## Crystals of space group Cmmm that contain ruthenium: shear modulus, transverse speed of sound and maximum zone-centre phonon frequency without LO shift

For 11 crystals of space group Cmmm that contain ruthenium, shear modulus, transverse speed of sound and maximum zone-centre phonon frequency without LO shift were calculated with PBEsol in the unnamed code, and the table gives the results.

```
crystal       shear modulus (GPa)  transverse speed of sound (km/s)  max. phonon at Γ, no LO shift (cm⁻¹)
Al7Ru                          40                               3.2                                   372
Pd2Ru3Si3Ge2                   62                               2.6                                   318
Nb2CuRu                        62                               2.5                                   254
V5Ru                           67                               3.0                                   310
Ta2CuRu                        75                               2.3                                   222
NbRuO4                         79                               3.5                                   688
Al3CuRu2                      104                               3.8                                   391
IrRuO4                        104                               3.3                                   717
TiAl5Ru6                      110                               3.7                                   351
CuRuMo2                       112                               3.2                                   247
Al3PtRu2                      122                               3.5                                   353
```

Maximum zone-centre phonon frequency without LO shift ranges from 222 cm⁻¹ for Ta2CuRu to 717 cm⁻¹ for IrRuO4. As a rule, though not in every case, the crystals with a higher maximum zone-centre phonon frequency without LO shift also have a higher transverse speed of sound. The tendency fails for IrRuO4 and TiAl5Ru6: maximum zone-centre phonon frequency without LO shift 717 cm⁻¹ against 351 cm⁻¹, transverse speed of sound 3.3 km/s against 3.7 km/s. The crystal with the higher maximum zone-centre phonon frequency without LO shift, IrRuO4, has the lower transverse speed of sound.